## Computed band gap and effective electron mass for crystals of space group P31m that contain nitrogen

Collected here are the band gap and effective electron mass of 11 crystals of space group P31m that contain nitrogen. None of the values is taken from experiment, since each was obtained in a PBEsol calculation with VASP 6.6.1.

\begin{tabular}{lrr}
\hline
crystal & band gap (eV) & electron mass (mₑ) \\
\hline
YSc3In2B3N9 & 1.880 & 1.190 \\
ScAl2B3N6 & 3.465 & 0.821 \\
B6PN5 & 3.394 & 0.400 \\
Al5InN6 & 3.012 & 0.285 \\
Mg3Si2GeN6 & 0.915 & 0.247 \\
Sc2AlIn3N6 & 1.438 & 0.205 \\
ScAl2In3N6 & 1.295 & 0.192 \\
Y2Ga3InN6 & 0.938 & 0.159 \\
Ga6PN5 & 1.322 & 0.151 \\
Ga5InN6 & 1.369 & 0.140 \\
AlGa2In3N6 & 0.555 & 0.091 \\
\hline
\end{tabular}

At the upper end of the band gap values stands ScAl2B3N6 with 3.465 eV, and at the lower end stands AlGa2In3N6 with 0.555 eV. As a rule, though not without exceptions, the crystals with a larger band gap are also those with a larger effective electron mass. An exception to the trend appears when Ga5InN6 is compared with Mg3Si2GeN6. The band gap of Ga5InN6, 1.369 eV, is larger than that of Mg3Si2GeN6, 0.915 eV, and still its effective electron mass is smaller, 0.140 mₑ against 0.247 mₑ. If only the 3 crystals that contain boron are considered, the average band gap is 2.913 eV, whereas the other crystals give an average of 1.355 eV. As a rule, PBEsol underestimates band gaps compared with measurement.